# Computed density and mean nearest-neighbour distance of selected crystals that contain gallium

The density and mean nearest-neighbour distance given here for 14 crystals that contain gallium are calculated values (LDA, CP2K).

```
crystal	density (g/cm³)	mean nearest-neighbour distance (Å)
AlGaInSb3 (Imm2)	5.34	2.67
YGa6 (Pm-3m)	4.33	2.54
KGa9Co2 (P6/mmm)	6.57	2.48
Ga2In2SbP3 (Cmm2)	5.01	2.45
Ga2SbP (I-42d)	5.19	2.42
Zn2GaCuS4 (I-42m)	4.45	2.27
AlGa2Cu3S6 (C2/m)	4.15	2.18
GaB5As6 (Pmm2)	5.46	2.08
Al10GaInP6N6 (P1)	3.37	2.05
Al2GaN3 (Immm)	5.41	2.01
GaIn2N3 (Cmc2_1)	6.86	2.01
Al2GaB3P3N3 (P-62m)	2.83	1.81
GaSiGeO6 (P2)	3.11	1.66
GaInB2N4 (Pm)	5.27	1.61
```

The density ranges from 2.83 g/cm³ for Al2GaB3P3N3 to 6.86 g/cm³ for GaIn2N3. The mean nearest-neighbour distance and the density show no systematic relation here. Although the mean nearest-neighbour distance of GaB5As6 (2.08 Å) is close to that of Al10GaInP6N6 (2.05 Å), their density differs markedly: 5.46 g/cm³ against 3.37 g/cm³.